# Volume per atom and longitudinal speed of sound in a set of crystals with the antifluorite structure

The table below gives the volume per atom and longitudinal speed of sound of 6 crystals with the antifluorite structure. I calculated all values with AM05 in VASP.

| crystal | volume per atom (Å³) | longitudinal speed of sound (km/s) |
|---|---|---|
| Mg2Pb | 27.086 | 3.5 |
| Rb2O | 25.913 | 3.0 |
| Mg2Sn | 25.856 | 4.7 |
| K2O | 21.884 | 4.4 |
| Mg2Ge | 21.619 | 6.0 |
| Mg2Si | 21.111 | 7.7 |

A larger volume per atom usually goes with a lower longitudinal speed of sound in this table. Compared with Rb2O, Mg2Pb has a larger volume per atom, 27.086 Å³ against 25.913 Å³. Its longitudinal speed of sound, however, is higher: 3.5 km/s for Mg2Pb and 3.0 km/s for Rb2O. For Mg2Si 7.7 km/s, Mg2Ge 6.0 km/s, Mg2Sn 4.7 km/s, Mg2Pb 3.5 km/s, which varies only one element down a group of the periodic table, the longitudinal speed of sound falls from each member to the next. The longitudinal speed of sound ranges from 3.0 km/s for Rb2O to 7.7 km/s for Mg2Si.